## Calculated volume per atom, density and shear modulus for crystals that contain boron

Here is a table of 12 crystals that contain boron with their volume per atom, density and shear modulus, all calculated with PET-MAD-S 1.6 in UPET.

```
crystal	structure	volume per atom (Å³)	density (g/cm³)	shear modulus (GPa)
AlInB6As4P4	P1	15.04	4.35	82.08
Al3GaB2P6	Cm	17.30	2.86	67.75
B3SbP2	Imm2	13.50	4.43	126.41
InB3Sb4	P-43m	21.91	6.01	44.82
Ga2BP3	Imm2	16.98	3.96	71.73
Ga2InB3P3N3	P31m	12.45	4.69	91.93
InBSb2	P-4m2	25.55	6.00	30.45
InBPN	R3m	13.83	5.12	59.76
AlBP2	P-4m2	15.78	2.62	77.60
AlInB2Sb4	P-4m2	24.51	5.51	36.72
GaBP2	Cm	15.47	3.82	86.67
In2BN3	Cmc2_1	11.32	6.91	97.86
```

The highest shear modulus in the table belongs to B3SbP2 (126.41 GPa), and the lowest to InBSb2 (30.45 GPa). On the whole, the shear modulus goes down as the volume per atom goes up: where the volume per atom is larger, the shear modulus is usually lower.

An example that does not fit is AlBP2 against InBPN: 15.78 Å³ against 13.83 Å³ in volume per atom, but 77.60 GPa against 59.76 GPa in shear modulus, so the shear modulus of AlBP2 is higher. If you take only the 8 crystals that contain phosphorus, their mean shear modulus is 82.99 GPa. For the others it is 52.46 GPa.